Below are 12 crystals of space group P2_1 that contain germanium with their lattice parameter c, lattice parameter b and minimum optical phonon frequency, as calculated in SevenNet with SevenNet-l3i5.

| crystal | c (Å) | b (Å) | min. optical phonon at Γ (cm⁻¹) |
|---|---|---|---|
| NiRuSiGe | 4.785 | 4.65 | 102.2 |
| Mn2SiGe | 4.648 | 4.63 | 102.9 |
| SiGeP2O | 6.037 | 5.87 | 80.1 |
| MnReGe2 | 4.817 | 5.08 | 65.8 |
| CoIrSiGe | 5.030 | 4.61 | 89.1 |
| Ru4Si3Ge | 6.801 | 4.80 | 74.1 |
| Ir2SiGe | 5.124 | 4.89 | 67.8 |
| CoPdGe2 | 5.167 | 4.74 | 76.8 |
| Ni4Si3Ge | 6.470 | 4.58 | 59.0 |
| MnFeGe2 | 4.702 | 4.73 | 104.7 |
| Ru2SiGe | 4.836 | 4.83 | 99.0 |
| NiRuGe2 | 4.743 | 4.97 | 85.0 |

There is a rough trend that the lattice parameter c is smaller where the minimum optical phonon frequency is higher. SiGeP2O and MnReGe2 go the other way. Although the minimum optical phonon frequency of SiGeP2O (80.1 cm⁻¹) is higher than that of MnReGe2 (65.8 cm⁻¹), the lattice parameter c of SiGeP2O (6.037 Å) is larger than that of MnReGe2 (4.817 Å). In terms of minimum optical phonon frequency, Ni4Si3Ge sits at the low end with 59.0 cm⁻¹ and MnFeGe2 at the high end with 104.7 cm⁻¹.